Here you will find calculated values of the elastic constant C33, elastic constant C12, formation energy and elastic constant C11 for 9 crystals of space group P-3m1. The calculations were done with MACE-MPA-0 in MACE.

```
crystal      C33 (GPa)  C12 (GPa)  formation energy (eV/atom)  C11 (GPa)
Ti2NbCN2         465.4     170.43                     -1.2794     517.82
GdY2N3           320.6      82.74                     -1.7115     316.04
YScAl2O6         263.7     121.00                     -3.3770     252.59
SrCd2As2          70.2      36.39                     -0.6369      93.40
InAu2BiO4        199.1      66.73                     -0.9484     113.90
Fe3Ni6Si2Ge      293.3     149.82                     -0.1977     257.48
BaSr2Ti3O9       324.1     103.75                     -3.2666     321.56
Ti2MoCN2         434.9     202.59                     -1.0969     419.77
NbAlTe2           27.9      16.45                     -0.1201      94.48
```

As a general tendency, the elastic constant C11 is higher where the elastic constant C33 is higher. SrCd2As2 and NbAlTe2 go against this tendency. The elastic constant C33 of SrCd2As2 (70.2 GPa) is higher than that of NbAlTe2 (27.9 GPa), yet its elastic constant C11 (93.40 GPa) is lower than the elastic constant C11 of NbAlTe2 (94.48 GPa). The mean elastic constant C11 is 419.72 GPa for the 3 crystals that contain titanium and 187.98 GPa for all the others.